### Calculated Poisson's ratio and elastic constant C12 for crystals of space group I-4

Below are 13 crystals of space group I-4. For each, Poisson's ratio and elastic constant C12 were computed with MACE-MPA-0 in MACE 0.3.16.

| crystal | Poisson's ratio | C12 (GPa) |
|---|---|---|
| ScNbGe2O8 | 0.336 | 153 |
| Al5SbP4 | 0.293 | 59 |
| ZnAg2SiSe4 | 0.374 | 46 |
| AlGa4As5 | 0.288 | 45 |
| In5SbP4 | 0.319 | 44 |
| AlCd2CuSe4 | 0.345 | 44 |
| In2CdSe4 | 0.283 | 20 |
| AlNO4 | 0.290 | 13 |
| BPS4 | 0.243 | 6 |
| AlPSe4 | 0.250 | 3 |
| AlPS4 | 0.231 | 2 |
| SiSnSe4 | 0.237 | 1 |
| SiGeS4 | 0.224 | 0 |

No crystal in the table exceeds ZnAg2SiSe4 in Poisson's ratio, at 0.374. None falls below SiGeS4, at 0.224. Where the Poisson's ratio is higher, the elastic constant C12 is mostly higher too. AlCd2CuSe4 breaks the tendency. With 0.345, its Poisson's ratio is higher than the 0.293 of Al5SbP4. Its elastic constant C12 of 44 GPa is lower than the 59 GPa of Al5SbP4. Split the table. The 3 crystals that contain sulfur average 0.233 in Poisson's ratio, the remaining ones 0.301.